Effective hole mass, volume per atom and Young's modulus of crystals of space group Pmm2 that contain selenium: calculated values

Scope: 9 crystals of space group Pmm2 that contain selenium. Quantities: effective hole mass, volume per atom and Young's modulus. Method: PBE, run in VASP 6.6.1.

| crystal | hole mass (mₑ) | volume per atom (Å³) | Young's modulus (GPa) |
|---|---|---|---|
| MgZn3Se4 | 0.283 | 24.44 | 62 |
| Zn4Te2SeS | 0.205 | 25.55 | 65 |
| MgPbSeS | 0.336 | 26.53 | 52 |
| Zn3CdTe2SeS | 0.189 | 27.06 | 57 |
| ZnCd3Se4 | 0.158 | 28.14 | 46 |
| Mg2Zn2Te3Se | 0.550 | 30.19 | 45 |
| CaCdSeS | 2.148 | 30.64 | 24 |
| Zn2Cd2Te3Se | 0.143 | 31.14 | 46 |
| MgHgTeSe | 0.134 | 32.06 | 36 |

MgHgTeSe has the largest volume per atom in the table, 32.06 Å³, and MgZn3Se4 the smallest, 24.44 Å³. Most crystals with a larger volume per atom show a lower Young's modulus. One exception is Zn2Cd2Te3Se against Mg2Zn2Te3Se: Zn2Cd2Te3Se has the larger volume per atom (31.14 Å³ against 30.19 Å³), yet its Young's modulus is higher (46 GPa against 45 GPa).